Here we look at 9 point defects in crystals that contain molybdenum. For each of them the table gives the change in volume per atom and distance to the site's neighbours, calculated with PBE+D3(BJ) in VASP.

| crystal | crystal structure | defect | change in volume (%) | mean distance to neighbours (Å) |
|---|---|---|---|---|
| HfMoSe4 | P-3m1 | 12.5% Sb | 0.472 | 3.07 |
| WMo3Se2S6 | P3m1 | Bi-doped, cell of 36 atoms | 2.117 | 2.90 |
| MoS2 | P6_3/mmc | 6.25% I | 3.182 | 2.78 |
| ReMo3S8 | Imm2 | 12.5% Sb | 4.651 | 2.74 |
| Mo4Se5S3 | Pm | 20% As | -1.785 | 2.55 |
| Mo4Te3SeS4 | P3m1 | 8.33% Cl | 0.051 | 2.51 |
| W2Mo2TeS7 | P3m1 | Nb-doped, cell of 36 atoms | 0.275 | 2.45 |
| WMo3S8 | P-6m2 | 11.1% Re | -0.402 | 2.39 |
| WMoSe2S2 | P3m1 | N-doped, cell of 36 atoms | -0.893 | 2.00 |

Crystals with a larger change in volume per atom tend to have a larger distance to the site's neighbours as well. We should not read too much into this tendency. For ReMo3S8 with 12.5% Sb the change in volume per atom is 4.651 % and for HfMoSe4 with 12.5% Sb it is 0.472 %, so ReMo3S8 with 12.5% Sb has the larger change in volume per atom. Its distance to the site's neighbours, however, is smaller, at 2.74 Å against 3.07 Å. The change in volume per atom ranges from -1.785 % for Mo4Se5S3 with 20% As to 4.651 % for ReMo3S8 with 12.5% Sb.